### Crystals of four elements compared by density, density of states near the Fermi level and formation energy

For 6 crystals of four elements, the density, density of states near the Fermi level and formation energy below were computed with PBEsol using the unnamed code. The mean atomic mass is not a calculated result but follows from the formula.

```
crystal              density (g/cm³)  mean atomic mass (u)  DOS within 0.2 eV of the Fermi level (states/eV per atom)  formation energy (eV/atom)
Zr3Al3PdIr2 (P-62m)             9.13                 93.94                                                        0.5                       −0.89
MnFeNi5Pt (Pmmm)               10.89                 74.92                                                        0.7                       −0.13
AlRuBi2O6 (P4/mmm)              9.37                 64.20                                                        0.4                       −1.42
Ca3Li3CdPb (R-3m)               3.55                 57.58                                                        0.8                       −0.14
LaYV2O6 (P-3m1)                 5.45                 42.57                                                        0.5                       −2.80
TiNb2SiC4 (P3m1)                5.07                 38.73                                                        0.4                        0.01
```

- MnFeNi5Pt has the highest density in the table, 10.89 g/cm³, and Ca3Li3CdPb the lowest, 3.55 g/cm³.
- Broadly, mean atomic mass and density rise together, so a higher mean atomic mass usually means a higher density.
- The trend fails for Zr3Al3PdIr2 against MnFeNi5Pt. With the higher mean atomic mass (93.94 u against 74.92 u), Zr3Al3PdIr2 has the lower density (9.13 g/cm³ against 10.89 g/cm³).
- Zr3Al3PdIr2 is less dense than MnFeNi5Pt although its atoms are heavier, because they take up more room: 17.1 Å³ per atom against 11.4 Å³.